This page collects calculated volume per atom and density for 9 crystals that contain phosphorus. The calculations were carried out in Quantum ESPRESSO at the PBE+D3(BJ) level.

```
crystal      structure  volume per atom (Å³)  density (g/cm³)
SnPbP2            P3m1                  30.2              5.3
GePbP2            P3m1                  26.9              5.3
GeSnP2             R3m                  26.2              4.0
SiPbP2            P3m1                  25.4              4.9
Hg6BiP           P-6m2                  23.9             12.6
GaP           wurtzite                  20.2              4.1
Al4B4AsP3N4      P-6m2                  14.3              2.7
GaB3PN3           Pmm2                  11.8              3.1
Al2B4PN5          P3m1                  10.3              2.7
```

Averaged over the 3 crystals that contain boron, the density is 2.8 g/cm³. For the remaining crystals, the average is 6.0 g/cm³. Crystals with a larger volume per atom tend to have a higher density as well.

This does not hold for every pair. GeSnP2 has a larger volume per atom than Hg6BiP (26.2 Å³ against 23.9 Å³), but a lower density (4.0 g/cm³ against 12.6 g/cm³). For the densities on this page, the mean atomic mass (in u) is divided by the volume per atom (in Å³), and the result is multiplied by 1.6605 to express it in g/cm³.